# Calculated formation energy, band gap and volume per atom for crystals of space group I-4

For 8 crystals of space group I-4 we computed the formation energy, band gap and volume per atom with PBEsol in VASP 6.6.1, and the results are collected in the table.

```
crystal,formation energy (eV/atom),band gap (eV),volume per atom (Å³)
Si5GeN8,-1.0047,3.6,9.88
ZrSiGeSnO8,-2.4398,2.7,10.13
Si5SnN8,-0.8893,3.2,10.44
Si5PbN8,-0.7095,2.1,10.70
ScAl2InN4,-1.1499,2.5,12.46
InAu2BSe4,-0.0926,0.0,22.62
SrCdSn2P4,-0.2046,0.3,27.61
In2HgTe4,-0.2554,0.5,34.46
```

Sorted from the highest formation energy to the lowest formation energy, the list starts with InAu2BSe4 at -0.0926 eV/atom and ends with ZrSiGeSnO8 at -2.4398 eV/atom. Most crystals with a larger band gap show a lower formation energy, but this holds as a tendency rather than a rule.

An example that breaks the trend is Si5GeN8, which has a larger band gap than ZrSiGeSnO8 (3.6 eV and 2.7 eV) but a formation energy that is higher (-1.0047 eV/atom and -2.4398 eV/atom). Of the crystals in the table, 4 contain silicon. Their mean formation energy is -1.2608 eV/atom, while the others have a mean of -0.4256 eV/atom.